# Calculated elastic constant C12 and elastic constant C44 of crystals of space group P4/mmm

The entries of the following table give the elastic constant C12 and elastic constant C44 of 6 crystals of space group P4/mmm, as computed with PET-OMAD-S+D3(BJ) in UPET 0.3.1.

```
crystal     C12 (GPa)  C44 (GPa)
ScInN2           88.4        124
SrCaPBr          50.5         20
SrCaAsBr         40.8         17
NaLiCl2          26.4         17
CsRbSn2Cl6        7.0          5
Rb2GeSnBr6        5.9          6
```

At 88.4 GPa, the elastic constant C12 of ScInN2 is highest among these crystals, and at 5.9 GPa, that of Rb2GeSnBr6 is lowest. Sorting the crystals by elastic constant C44 reveals a general tendency for the elastic constant C12 to be higher where the elastic constant C44 is higher. A counterexample is provided by Rb2GeSnBr6, whose elastic constant C44 of 6 GPa is higher than the 5 GPa of CsRbSn2Cl6, while its elastic constant C12 of 5.9 GPa is lower than that of CsRbSn2Cl6, which is 7.0 GPa.